Calculations with AM05 in SIESTA 5.4.2 gave the Fermi velocity, density and mean nearest-neighbour distance of 14 crystals that contain palladium. The table below shows the results.

```
crystal            mean Fermi velocity (×10⁵ m/s)  density (g/cm³)  mean nearest-neighbour distance (Å)
PdPt3 (Cmmm)                                 3.30             19.5                                2.747
AuPd (R-3m)                                  5.21             16.0                                2.813
Pd2Pt (P-3m1)                                3.11             15.6                                2.728
HgPd (P4/mmm)                                9.53             15.2                                2.818
AgPd (P3m1)                                  4.42             11.5                                2.768
CdPd (P4/mmm)                               10.88             11.0                                2.799
CuPd2Sn (Heusler)                            9.29             10.8                                2.699
FePd (CsCl type)                             2.65             10.0                                2.595
Fe2Pd (Fmmm)                                 3.44              9.6                                2.570
LiPd2Ge (Heusler)                            7.38              9.0                                2.597
TiPd (P4/mmm)                                3.88              8.6                                2.747
TiZn2Pd (Heusler)                            3.16              8.6                                2.619
LiGa2Pd (Heusler)                           10.67              7.4                                2.642
CoPdSO (R3m)                                 2.47              7.0                                2.022
```

The lowest density is found for CoPdSO, with 7.0 g/cm³. The highest is found for PdPt3, with 19.5 g/cm³. Crystals with a larger mean nearest-neighbour distance mostly have a higher density as well. LiGa2Pd and Fe2Pd are an exception. LiGa2Pd has the larger mean nearest-neighbour distance (2.642 Å against 2.570 Å). Yet its density is lower, at 7.4 g/cm³ against 9.6 g/cm³. The mean nearest-neighbour distance is almost equal for Pd2Pt (2.728 Å) and TiPd (2.747 Å). The density is not: 15.6 g/cm³ against 8.6 g/cm³.